Listed are 9 crystals that contain boron with their band gaps, as calculated in Quantum ESPRESSO with rSCAN. The crystal structures had been relaxed with PBE beforehand. The mean atomic mass needed no calculation beyond the formula.

```
crystal         structure  band gap (eV)  mean atomic mass (u)
FeCoNi2B4              Pm            0.0                  34.4
CrMoB4             P6/mmm            0.0                  31.9
CoNi2RuB4              Pm            0.0                  40.1
AgAuB4C4             P2/m            0.0                  39.6
AlAgB4C4             P2/m            0.4                  22.6
BaZnBO3F              P-6            4.1                  40.1
Ba3MgZn2B3O9F3         R3            4.2                  38.1
Ba3Mg2ZnB3O9F3         R3            4.4                  36.2
BaMgBO3F              P-6            4.6                  34.2
```

No clear relation between mean atomic mass and band gap was found in this table. Crystals that contain oxygen, 4 in all, averaged 4.3 eV in band gap, against 0.1 eV for the remaining ones. The mean atomic mass was almost equal for AgAuB4C4 and BaZnBO3F, at 39.6 u and 40.1 u, while the band gap differed clearly, at 0.0 eV and 4.1 eV.